This table gathers calculated density of states near the Fermi level, work function and maximum atomic spin moment for 8 films with (110) faces. The calculations were done in SIESTA 5.4.2 with RPBE. The crystal structures had been relaxed with PBE before these calculations.

```
crystal       crystal structure   film  DOS within 0.2 eV of the Fermi level (states/eV per atom)  work function (eV)  max. spin moment of an atom (μB)
Fe2CoNi(110)               Pmmm  8.2 Å                                                        1.2                 4.4                              2.92
VCo2Si(110)             Heusler  8.0 Å                                                        0.7                 4.3                              0.93
VPtSi(110)         half-Heusler  8.2 Å                                                        0.7                 4.2                              2.23
ZrCrRu2(110)             P4/mmm  8.9 Å                                                        1.3                 3.6                              2.87
MnZnPd2(110)               Pmmm  9.0 Å                                                        0.4                 4.2                              4.32
Cr3Se4(110)                C2/m  3.5 Å                                                        0.5                 4.8                              3.81
CrAu4(110)                 I4/m  4.6 Å                                                        0.4                 4.7                              3.84
NiAu2Pd(110)             P4/mmm  4.1 Å                                                        1.3                 4.9                              0.80
```

The maximum atomic spin moment and the density of states near the Fermi level mostly move in opposite directions here. ZrCrRu2(110) and VCo2Si(110) go against this. Although ZrCrRu2(110) has the larger maximum atomic spin moment of the two, 2.87 μB against 0.93 μB, its density of states near the Fermi level is higher, 1.3 states/eV per atom against 0.7 states/eV per atom. The largest maximum atomic spin moment belongs to MnZnPd2(110) (4.32 μB). The smallest maximum atomic spin moment belongs to NiAu2Pd(110) (0.80 μB).